# Crystals that contain oxygen: volume per atom and density

The table lists volume per atom and density for 9 crystals that contain oxygen, calculated with r2SCAN+D3(BJ)-ATM in the unnamed code.

```
crystal            volume per atom (Å³)  density (g/cm³)
Zr2S3O (Pmc2_1)                   15.88             5.14
Na2LiRh3O6 (C2/m)                 10.25             6.18
ZrO2 (Pca2_1)                     11.33             6.02
H3C8NOF2 (P2_1/c)                 10.11             1.83
MgSnO2 (Imma)                     16.41             4.43
MgSiO3 (Cmcm)                      8.07             4.13
TiSi3O8 (P-4m2)                   18.53             1.94
Zr3TiN4O2 (Amm2)                  16.77             4.06
ZnCO3 (R-3c)                       9.29             4.48
```

No clear relation between volume per atom and density is seen in this table. The relation used throughout: density = mean atomic mass / volume per atom, times 1.6605 to convert from u/Å³ to g/cm³. Na2LiRh3O6 and H3C8NOF2 are nearly matched in volume per atom, at 10.25 Å³ and 10.11 Å³. Their density values, 6.18 g/cm³ and 1.83 g/cm³, are not.

Calculations of this type leave open whether these crystals can all be made. Some of them have so far existed only on paper.